# Calculated mean nearest-neighbour distance, electron affinity and band gap for films that contain hafnium

This table gives calculated values of the mean nearest-neighbour distance, electron affinity and band gap for 9 films that contain hafnium, obtained with PBEsol in the unnamed plane-wave code.

| crystal | crystal structure | film | mean nearest-neighbour distance (Å) | electron affinity (eV) | band gap (eV) |
|---|---|---|---|---|---|
| SrHfO3(001) | Pnma | 11.5 Å | 2.104 | 2.0 | 3.79 |
| HfO2(100) | – | 7 Å, O at the surface | 2.005 | 2.1 | 3.68 |
| Y2Hf2O7(010) | C2/m | 14.1 Å | 2.003 | 2.1 | 3.59 |
| HfTiO4(001) | P2/c | 5.1 Å | 1.914 | 3.2 | 2.93 |
| K2HfSb2S6(10-10) | P-3 | 11.7 Å | 2.590 | 2.6 | 1.45 |
| Sr2HfSiO6(110) | Fm-3m | 8.2 Å | 1.950 | 3.9 | 1.30 |
| HfSnO4(100) | Cmmm | 10.2 Å | 2.019 | 6.1 | 1.17 |
| HfTiSe4(010) | Pc | 6.5 Å | 2.453 | 5.0 | 1.04 |
| Hf2SO3(110) | – | 11 Å, S at the surface | 2.118 | 3.9 | 0.25 |

The electron affinity ranges from 2.0 eV for SrHfO3(001) to 6.1 eV for HfSnO4(100). As a rule, a larger band gap goes with a smaller electron affinity, though not in every case. Compare HfSnO4(100) (band gap 1.17 eV, electron affinity 6.1 eV) with Hf2SO3(110) (band gap 0.25 eV, electron affinity 3.9 eV). The band gap is larger for HfSnO4(100), but the electron affinity is larger, contrary to the tendency.